## A table of films with (11-20) faces with their density of states near the Fermi level and work function

We consider 7 films with (11-20) faces. Their density of states near the Fermi level and work function, given in the table, are results of PBE calculations carried out in VASP. The crystal structures used here had previously been relaxed with PBEsol.

| crystal | crystal structure | film | DOS within 0.2 eV of the Fermi level (states/eV per atom) | work function (eV) |
|---|---|---|---|---|
| Ge3C(11-20) | R3m | 7.2 Å | 0.23 | 4.3 |
| Al5Sb2As3(11-20) | – | 9 Å, Sb at the surface | 0.27 | 4.8 |
| AlAgAu(11-20) | R3m | 7.4 Å | 0.31 | 4.4 |
| MoC(11-20) | WC type | 7.2 Å | 0.47 | 4.2 |
| NiSe(11-20) | R3m | 19.7 Å | 0.52 | 4.9 |
| Al2NiCuPt(11-20) | P3m1 | 8.1 Å | 0.53 | 4.7 |
| NbN(11-20) | WC type | 5.9 Å | 0.63 | 4.0 |

Of the crystals in the table, NbN(11-20) has the highest density of states near the Fermi level, at 0.63 states/eV per atom, and Ge3C(11-20) the lowest, at 0.23 states/eV per atom. In this table, the work function and the density of states near the Fermi level show no clear relation to each other.